Data on density and volume per atom for crystals that contain nickel

Using GPAW 26.7.0 with PBE, we calculated the density and volume per atom of 16 crystals that contain nickel, and the results are collected in the table. Only the formula is needed for the mean atomic mass, so it is not a result of the calculations.

```
crystal,structure,density (g/cm³),mean atomic mass (u),volume per atom (Å³)
Mg2Ni,P6_222,3.467,35.77,17.13
LiNi2S4,spinel,3.650,36.08,16.42
Al2Ni,P2_1/m,4.545,37.55,13.72
CoNiSi2,Pmc2_1,5.999,43.45,12.03
HfNiF6,Fm-3m,4.442,43.90,16.41
NiPd2Si6,P-3m1,5.250,48.89,15.47
Nb4Ni3P8,P-4m2,6.244,53.03,14.10
Ni2SiGe,P2_1/m,6.973,54.53,12.99
CoNiGe4,P4/mmm,7.316,68.02,15.44
NiSe2,Pa-3,6.872,72.21,17.45
Ni3Cu3Sn2,R-3m,9.096,75.52,13.79
ZrTiNi2Sn2,P-4m2,7.411,82.32,18.44
TiNiW2Ge8,Pm,8.960,87.94,16.30
NiAuB,Pmn2_1,12.015,88.82,12.28
NiPt3Si4,I4mm,11.072,94.53,14.18
MnGaNiPt,F-43m,11.389,94.61,13.79
```

Among all entries, NiAuB shows the highest density (12.015 g/cm³) and Mg2Ni the lowest (3.467 g/cm³). Crystals with a higher mean atomic mass mostly have a higher density as well, though not without exceptions. For HfNiF6 (mean atomic mass 43.90 u, density 4.442 g/cm³) and Al2Ni (mean atomic mass 37.55 u, density 4.545 g/cm³), the tendency fails: the higher mean atomic mass belongs to HfNiF6, yet its density is lower. In g/cm³, density equals 1.6605 times the mean atomic mass in u divided by the volume per atom in Å³.